## Results for point defects in crystals that contain sulfur: distance to the site's neighbours and maximum atomic spin moment

In the table below are the distance to the site's neighbours and maximum atomic spin moment of 7 point defects in crystals that contain sulfur. These values were not taken from elsewhere but calculated by us with LDA in SIESTA 5.4.2.

| crystal | crystal structure | defect | mean distance to neighbours (Å) | max. spin moment of an atom (μB) |
|---|---|---|---|---|
| LiHS | Pmc2_1 | 25% Mn | 2.3346 | 3.59 |
| VW2MoS8 | Pmm2 | Fe-doped, cell of 24 atoms | 2.2995 | 1.12 |
| ZrMoS4 | P-6m2 | V-doped, cell of 24 atoms | 2.3572 | 0.76 |
| Mg3SeS2 | P3m1 | As-doped, cell of 24 atoms | 2.5873 | 0.59 |
| ZrSn2S6 | – | 8.33% P, sheet | 2.6124 | 0.55 |
| ZnS | P6_3mc | 6.25% Sb | 2.6838 | 0.49 |
| MgZn2CdS4 | Amm2 | Bi-doped, cell of 32 atoms | 2.7743 | 0.45 |

The maximum atomic spin moment ranges from 0.45 μB for Bi-doped MgZn2CdS4 up to 3.59 μB for LiHS with 25% Mn. As the distance to the site's neighbours becomes larger, the maximum atomic spin moment generally becomes smaller, though a few crystals may depart from this pattern. Against this trend, LiHS with 25% Mn combines a larger distance to the site's neighbours than Fe-doped VW2MoS8 (2.3346 Å versus 2.2995 Å) with a maximum atomic spin moment that is larger (3.59 μB versus 1.12 μB).